## Data set: crystals of space group R3 that contain germanium and their bulk modulus and band gap

Below are 10 crystals of space group R3 that contain germanium. Their bulk modulus and band gap were computed at the PBE level with VASP 6.6.1. One column is not a calculated result. The mean atomic mass follows from the formula of each crystal.

```
crystal     mean atomic mass (u)  bulk modulus (GPa)  band gap (eV)
MgZnGe2O6                     33              162.23            2.7
Ru4Si3Ge                      70              197.25            0.2
MgGeSn2O6                     43              121.73            1.9
Co3IrSi3Ge                    66              209.15            0.0
Si5GeSnC5                     33              158.38            1.6
Si3Ge3N8                      30              217.76            2.8
MgTi2GeO6                     29              143.39            1.7
Mg2TiGeO6                     27              164.61            3.2
SiGe                          50               67.93            0.0
MgTiGeSnO6                    36              102.10            1.2
```

There is a general trend between the band gap and the mean atomic mass. It is not strict, but a larger band gap mostly means a lower mean atomic mass. An example against the trend is MgZnGe2O6 compared with MgTi2GeO6. With 2.7 eV against 1.7 eV, MgZnGe2O6 has the larger band gap. Its mean atomic mass, however, is higher: 33 u against 29 u.

Measured band gaps are usually larger than those calculated with PBE.